### Calculated maximum gap near the Fermi level and maximum atomic spin moment: point defects in crystals that contain hafnium

The following 9 point defects in crystals that contain hafnium are listed with their maximum gap near the Fermi level and maximum atomic spin moment, as calculated in VASP with PBE.

| crystal | crystal structure | defect | max. gap near the Fermi level (eV) | max. spin moment of an atom (μB) |
|---|---|---|---|---|
| ZrHfSi2O8 | I-4m2 | 25% B | 4.211 | 0.187 |
| HfO2 | P2_1/c | La-doped, cell of 24 atoms | 4.158 | 0.341 |
| Hf2SiSnO8 | I-4m2 | Ga-doped, cell of 48 atoms | 3.179 | 0.102 |
| Zr3HfO8 | I-42m | Cu interstitial, cell of 25 atoms | 2.304 | 0.135 |
| Ba2SrHf3O9 | Cmmm | N-doped, cell of 30 atoms | 2.244 | 0.491 |
| HfSiGe2Sn4O16 | Fmmm | Sn vacancy (site 1 of 2), cell of 23 atoms | 1.753 | 0.397 |
| Hf3Si3N8 | R3 | Ge-doped, cell of 28 atoms | 1.166 | 0.207 |
| HfGeO4 | Cmmm | 3.12% N | 0.667 | 0.486 |
| HfZnFe2O6 | R3 | O vacancy (site 2 of 2), cell of 39 atoms | 0.510 | 3.722 |

As a tendency, maximum atomic spin moment is smaller in crystals whose maximum gap near the Fermi level is larger. Against the tendency: maximum gap near the Fermi level 4.211 eV for ZrHfSi2O8 with 25% B and 3.179 eV for Ga-doped Hf2SiSnO8, maximum atomic spin moment 0.187 μB and 0.102 μB. The maximum atomic spin moment of ZrHfSi2O8 with 25% B is thus larger despite its larger maximum gap near the Fermi level. Maximum atomic spin moment ranges from 0.102 μB for Ga-doped Hf2SiSnO8 to 3.722 μB for the O vacancy in HfZnFe2O6.